Crystals that contain germanium compared by band gaps

Here we compare band gaps for 13 crystals that contain germanium. The values come from calculations with HSE06@PBE, run in GPAW. Each crystal structure was first relaxed with r2SCAN+rVV10, then used in these calculations. Mean atomic mass needs no calculation. The formula alone gives it.

```
crystal           band gap (eV)  mean atomic mass (u)
Ge3PbTe4 (Pm)              0.39                   117
GeSb2Te3Se (Pm)            0.51                   111
Ge3PbSe4 (Pm)              1.11                    93
Ge2TeSe (Pmn2_1)           0.77                    88
GeSnTeS (R3m)              0.56                    88
GeBi3SbS7 (P3m1)           1.12                    87
Ge4Se3S (Cc)               1.43                    70
Ge4Se3S (P-1)              1.42                    70
Ge3PbS4 (Pm)               1.29                    69
Ge2SeS (P2_1/c)            1.55                    64
GeSn3O4 (Cm)               2.15                    62
ZnGeSn2O4 (Pm)             0.82                    55
GeO (Cmce)                 2.68                    44
```

GeO has the largest band gap in the table, at 2.68 eV. Ge3PbTe4 has the smallest band gap, at 0.39 eV. Band gap and mean atomic mass tend to move in opposite directions. Where the band gap is larger, the mean atomic mass is mostly lower. Not every crystal fits. Ge4Se3S (Cc) has a larger band gap than ZnGeSn2O4 (1.43 eV against 0.82 eV), but a higher mean atomic mass (70 u against 55 u). Group the crystals by whether they contain tellurium. There are 4 that do, with a mean band gap of 0.56 eV. The others have a mean of 1.51 eV. Replace one element by the next one down its group: Ge3PbS4 1.29 eV, Ge3PbSe4 1.11 eV, Ge3PbTe4 0.39 eV. Each step lowers the band gap.